Computed band gaps, crystals of three elements

For 13 crystals of three elements, the table gives the band gaps as calculated with PBE+D4 in CP2K. A relaxation with PBEsol provides the crystal structures for these calculations. The mean atomic mass needs no calculation, since the formula fixes it.

```
crystal   structure  mean atomic mass (u)  band gap (eV)
Al3Ga5N8         Cm                  33.9            2.7
MgZn3S4          Pm                  43.6            2.4
Ga3AlN4        P3m1                  36.5            2.3
GaIn2P3          Cm                  65.4            0.8
K4Se5S           Cm                  58.3            0.7
GaIn6P7         R3m                  69.7            0.5
CdHg2Te3         C2                 149.4            0.5
K5AuAs2    P6_3/mmc                  67.8            0.4
Ba2ZnSb2       Ibam                 116.7            0.3
In6PN5         P3m1                  65.8            0.0
SrCaGa8        Cmmm                  68.5            0.0
Al6PN5         P3m1                  21.9            0.0
Ga6PN5         P3m1                  43.3            0.0
```

On average, the band gap comes to 1.7 eV for the 3 crystals that contain aluminium and to 0.6 eV for the rest. Sorting by band gap does not bring the mean atomic mass values into any clear order.